Table of change in volume per atom and distance to the site's neighbours for palladium-doped crystals

This memo reports change in volume per atom and distance to the site's neighbours for 11 palladium-doped crystals. All values come from r2SCAN calculations in the unnamed plane-wave code.

```
crystal    crystal structure                      defect  change in volume (%)  mean distance to neighbours (Å)
PbSe               rock salt  Pd-doped, cell of 32 atoms                -3.145                           2.8660
InSb             zinc blende  Pd-doped, cell of 32 atoms                -1.975                           2.5964
InAs             zinc blende  Pd-doped, cell of 32 atoms                -1.328                           2.4618
ZrAg                  P4/nmm  Pd-doped, cell of 32 atoms                -0.455                           3.1073
ZnTe             zinc blende  Pd-doped, cell of 32 atoms                -0.299                           2.6391
CaF2                fluorite  Pd-doped, cell of 24 atoms                -0.157                           2.3481
K2PtCl4               P4/mmm  Pd-doped, cell of 28 atoms                 0.045                           2.3200
Cu2ZnSnS4              I-42m  Pd-doped, cell of 40 atoms                 0.696                           2.3939
WSi2                  I4/mmm  Pd-doped, cell of 27 atoms                 0.808                           2.6424
SiO2                  P3_221  Pd-doped, cell of 54 atoms                 1.486                           1.9064
LiF                rock salt  Pd-doped, cell of 54 atoms                 4.631                           2.2554
```

Pd-doped LiF has the largest change in volume per atom in the table, at 4.631 %, and Pd-doped PbSe the smallest, at -3.145 %. Crystals with a larger change in volume per atom mostly have a smaller distance to the site's neighbours. Pd-doped WSi2 and Pd-doped InAs go the other way. Pd-doped WSi2 has the larger change in volume per atom, 0.808 % against -1.328 %, and still its distance to the site's neighbours is larger, 2.6424 Å against 2.4618 Å.